Calculations with OFR2 in VASP were performed for 7 crystals of space group R3m, and the resulting mean nearest-neighbour distance and density of states near the Fermi level are collected in the table below. The mean atomic mass is determined by the formula alone and does not come from the calculations. Some of the crystals considered here exist only on paper, and calculations of this kind give no indication of whether all of them can be made.

```
crystal  mean atomic mass (u)  mean nearest-neighbour distance (Å)  DOS within 0.2 eV of the Fermi level (states/eV per atom)
BaNiIr2                   145                               2.6033                                                      1.029
BaNiCu2                    81                               2.5417                                                      0.559
BaPbO3                     79                               2.3177                                                      0.300
BaZn2Ni                    82                               2.6199                                                      0.644
AlBSbAs                    59                               2.3275                                                      0.171
ZrTiCN                     41                               2.2053                                                      0.303
ZrNbCN                     53                               2.2429                                                      0.336
```

The lowest density of states near the Fermi level is obtained for AlBSbAs, with 0.171 states/eV per atom, and the highest for BaNiIr2, with 1.029 states/eV per atom. For most entries, a higher density of states near the Fermi level is accompanied by a higher mean atomic mass. An exception is found in ZrTiCN and AlBSbAs: ZrTiCN has the higher density of states near the Fermi level of the two (0.303 states/eV per atom against 0.171 states/eV per atom), yet its mean atomic mass is lower than that of AlBSbAs (41 u against 59 u). The mean density of states near the Fermi level is 0.744 states/eV per atom among the 3 crystals that contain nickel and 0.278 states/eV per atom among those that do not.